**Films with (11-20) faces: minimum direct gap and ionisation energy**

For 9 films with (11-20) faces, the table gives minimum direct gap and ionisation energy as calculated with PBE+D3 in VASP. These calculations use structures previously relaxed with PBEsol.

\begin{tabular}{lrrrr}
\hline
crystal & crystal structure & film & minimum direct gap (eV) & ionisation energy (eV) \\
\hline
Si2PbC3(11-20) & P3m1 & 9.9 Å & 0.527 & 4.222 \\
InAuTe2(11-20) & R3m & 9.1 Å & 0.797 & 4.987 \\
HgZnTe2(11-20) & R3m & 8.9 Å & 1.128 & 5.039 \\
In2AsP(11-20) & R3m & 8.5 Å & 1.098 & 5.042 \\
Al3As2P(11-20) & P3m1 & 9.9 Å & 1.029 & 5.428 \\
AlBP2(11-20) & R3m & 3.5 Å & 1.610 & 5.670 \\
Cd2HgSeS2(11-20) & P3m1 & 4.2 Å & 1.750 & 5.673 \\
Al2O3(11-20) & R3m & 9.0 Å & 3.489 & 6.684 \\
CaSb2O6(11-20) & P-31m & 7.9 Å & 1.724 & 7.133 \\
\hline
\end{tabular}

The minimum direct gap mostly rises with the ionisation energy: a higher ionisation energy tends to mean a larger minimum direct gap. Compare Al3As2P(11-20) with HgZnTe2(11-20): ionisation energy 5.428 eV against 5.039 eV, minimum direct gap 1.029 eV against 1.128 eV. The ionisation energy of Al3As2P(11-20) is higher, and still its minimum direct gap is smaller. The ionisation energy ranges from 4.222 eV for Si2PbC3(11-20) to 7.133 eV for CaSb2O6(11-20).